# Mean nearest-neighbour distance and formation energy across crystals that contain hafnium

Here are mean nearest-neighbour distance and formation energy for 10 crystals that contain hafnium. None of these are measured. They were calculated with PET-OMat-S in UPET 0.3.1. These calculations do not show whether all of these crystals can be made. Some exist only on paper.

| crystal | structure | mean nearest-neighbour distance (Å) | formation energy (eV/atom) |
|---|---|---|---|
| LaZrHf2 | Pmm2 | 3.1477 | 0.205 |
| Zr3Hf | Cu3Au type | 3.1929 | 0.046 |
| Hf2VMn4W | R-3m | 2.6171 | −0.159 |
| HfWTe8 | P422 | 2.8747 | −0.243 |
| HfPd5 | F-43m | 2.7412 | −0.394 |
| HfVSiC | R3m | 2.2498 | −0.523 |
| Hf3NiSi4 | Pm | 2.4839 | −0.552 |
| HfTa2CrN4 | P3m1 | 1.9887 | −0.827 |
| HfPtSe2S2 | Imm2 | 2.4849 | −0.843 |
| ZrHfN | Cmmm | 2.2455 | −1.302 |

The formation energy ranges from −1.302 eV/atom for ZrHfN to 0.205 eV/atom for LaZrHf2. Sort the crystals by mean nearest-neighbour distance. The formation energy then mostly rises along the list. So a larger mean nearest-neighbour distance tends to go with a higher formation energy. Compare HfPtSe2S2 with HfVSiC. HfPtSe2S2 has the larger mean nearest-neighbour distance: 2.4849 Å against 2.2498 Å. Its formation energy is lower, though: −0.843 eV/atom against −0.523 eV/atom. HfVSiC and ZrHfN have nearly the same mean nearest-neighbour distance: 2.2498 Å and 2.2455 Å. Their formation energy differs clearly: −0.523 eV/atom against −1.302 eV/atom.